Crystals that contain oxygen: maximum atomic spin moment and density of states near the Fermi level

For 12 crystals that contain oxygen, maximum atomic spin moment and density of states near the Fermi level were calculated with PBEsol, using GPAW. Structures had been relaxed with PBE before these calculations. The mean atomic mass follows directly from the composition and was not calculated.

```
crystal            max. spin moment of an atom (μB)  mean atomic mass (u)  DOS within 0.2 eV of the Fermi level (states/eV per atom)
LaLu2TiO6 (P3m1)                               0.77                    63                                                       0.20
YTiAl2O6 (P-3m1)                               0.77                    29                                                       0.28
Ba2TiRuO6 (Fm-3m)                              1.22                    52                                                       0.31
Sr2ZrFeO6 (Fm-3m)                              1.70                    42                                                       0.36
Sr2MgReO6 (Fm-3m)                              0.49                    48                                                       0.42
Sr2RuSnO6 (C2/m)                               1.34                    49                                                       0.49
TiAl3O6 (R3)                                   0.77                    22                                                       0.53
TaVO4 (Cmmm)                                   1.69                    49                                                       0.54
TaRuO4 (Cmmm)                                  0.72                    58                                                       0.58
ZnCuO2 (P-4m2)                                 0.49                    40                                                       0.65
CaRu2PbO6 (I-42m)                              1.00                    55                                                       0.66
Co2SO (R-3m)                                   1.90                    41                                                       1.77
```

Between the density of states near the Fermi level and the maximum atomic spin moment of these crystals no clear connection appears.

Calculations of this kind leave open whether all these crystals can be made. Some exist only on paper.